The band gap, density and mean nearest-neighbour distance tabulated here were calculated for 6 crystals of space group P312. The calculations used r2SCAN and were run in GPAW. The mean atomic mass listed here requires no calculation beyond averaging the atomic masses in the formula.

<table>
<tr><th>crystal</th><th>mean atomic mass (u)</th><th>band gap (eV)</th><th>density (g/cm³)</th><th>mean nearest-neighbour distance (Å)</th></tr>
<tr><td>SrGeTeO6</td><td>43</td><td>4.15</td><td>5.27</td><td>1.9770</td></tr>
<tr><td>CaTiMoO6</td><td>31</td><td>3.01</td><td>4.11</td><td>1.9676</td></tr>
<tr><td>SrGeTeS6</td><td>53</td><td>0.42</td><td>3.55</td><td>2.4643</td></tr>
<tr><td>Al7Pt3WMo</td><td>88</td><td>0.00</td><td>9.70</td><td>2.6776</td></tr>
<tr><td>NbAl10W</td><td>46</td><td>0.00</td><td>4.86</td><td>2.7570</td></tr>
<tr><td>SrGeTeSe6</td><td>85</td><td>0.00</td><td>4.84</td><td>2.6060</td></tr>
</table>

At 2.7570 Å, the mean nearest-neighbour distance of NbAl10W exceeds that of every other entry, and at 1.9676 Å, the mean nearest-neighbour distance of CaTiMoO6 is below all the rest. On balance, a larger band gap goes with a smaller mean nearest-neighbour distance in this set. SrGeTeO6 and CaTiMoO6 illustrate an exception: the band gap of SrGeTeO6 (4.15 eV) is larger than that of CaTiMoO6 (3.01 eV), but the mean nearest-neighbour distance of SrGeTeO6 (1.9770 Å) is larger than that of CaTiMoO6 (1.9676 Å).

Some of the crystals considered exist only on paper, and calculations of this type give no indication of whether all of them can be made.